# Poisson's ratio and shear modulus for a set of crystals that contain tin

For each of 11 crystals that contain tin, the table gives Poisson's ratio and shear modulus. Values are results of SevenNet-0 calculations carried out with SevenNet 0.13.0.

| crystal | structure | Poisson's ratio | shear modulus (GPa) |
|---|---|---|---|
| EuSnAsN | P3m1 | 0.4527 | 5.09 |
| CuAuSn2 | Imm2 | 0.4310 | 10.60 |
| Cu2AgSn | Amm2 | 0.4148 | 17.64 |
| LaSnO | P4/nmm | 0.3859 | 13.35 |
| SiSn | Imm2 | 0.3600 | 16.82 |
| MgZnSnO4 | Imma | 0.3381 | 48.80 |
| Li2MgSnSe2S2 | Pc | 0.3187 | 12.64 |
| Li2MgSnSe3S | Pc | 0.3183 | 11.91 |
| Sn3TeSe2 | P-3m1 | 0.2979 | 18.85 |
| SrCaSn2O6 | P4/mmm | 0.2676 | 78.57 |
| Ca6GeSnO2 | P4/mmm | 0.2658 | 31.01 |

Crystals with a higher shear modulus tend to have a lower Poisson's ratio, though not in every case. The tendency does not hold for Cu2AgSn compared with Li2MgSnSe3S. With a higher shear modulus (17.64 GPa, against 11.91 GPa for Li2MgSnSe3S), Cu2AgSn has a higher Poisson's ratio, 0.4148 against 0.3183. Of the crystals listed, EuSnAsN has the highest Poisson's ratio, at 0.4527, and Ca6GeSnO2 the lowest, at 0.2658. The 4 crystals that contain oxygen have a mean Poisson's ratio of 0.3144. For the others the mean is 0.3705.